Calculated mean nearest-neighbour distances for crystals that contain niobium

We calculated mean nearest-neighbour distances for 17 crystals that contain niobium with PBE in VASP 6.6.1, and the results are collected in the table below. Keep in mind that the mean atomic mass is taken from the formula rather than calculated.

| crystal | structure | mean nearest-neighbour distance (Å) | mean atomic mass (u) |
|---|---|---|---|
| NbSbH2O6 | R-3 | 1.5692 | 31.3 |
| NbVO5 | P2/m | 1.7820 | 32.0 |
| NbAlO4 | P-4m2 | 1.9091 | 30.6 |
| YTaNbAlO8 | P2 | 1.9405 | 43.1 |
| YNbO4 | Imm2 | 1.9502 | 41.0 |
| LaLu2NbO7 | Cmcm | 2.0850 | 63.1 |
| HfNbCr2N2 | P4mm | 2.0995 | 67.2 |
| NbO | Pm-3m | 2.1309 | 54.5 |
| TiNb4N5 | I4/mmm | 2.1563 | 49.0 |
| Ta2Nb4N3 | C2/m | 2.1594 | 86.2 |
| NbGaGeC | R3m | 2.1617 | 61.8 |
| TaNb2N3 | Cmcm | 2.2115 | 68.1 |
| ZrTa3Nb4N8 | P3m1 | 2.2117 | 69.9 |
| BaCaYNbO6 | F-43m | 2.2141 | 45.5 |
| Ta2NbWSe8 | P2/m | 2.5526 | 105.9 |
| NbCr2 | P6_3/mmc | 2.5661 | 65.6 |
| Nb3Al2W3 | R32 | 2.6171 | 110.5 |

The mean nearest-neighbour distance is largest for Nb3Al2W3, at 2.6171 Å, and smallest for NbSbH2O6, at 1.5692 Å. In most cases a higher mean atomic mass goes along with a larger mean nearest-neighbour distance.

The trend breaks for HfNbCr2N2 and BaCaYNbO6. With 67.2 u against 45.5 u, the mean atomic mass of HfNbCr2N2 is higher, while its mean nearest-neighbour distance of 2.0995 Å is smaller than the 2.2141 Å of BaCaYNbO6. Another exception is Ta2Nb4N3 compared with NbCr2. Ta2Nb4N3 has the higher mean atomic mass (86.2 u against 65.6 u), yet its mean nearest-neighbour distance of 2.1594 Å is smaller than the 2.5661 Å of NbCr2.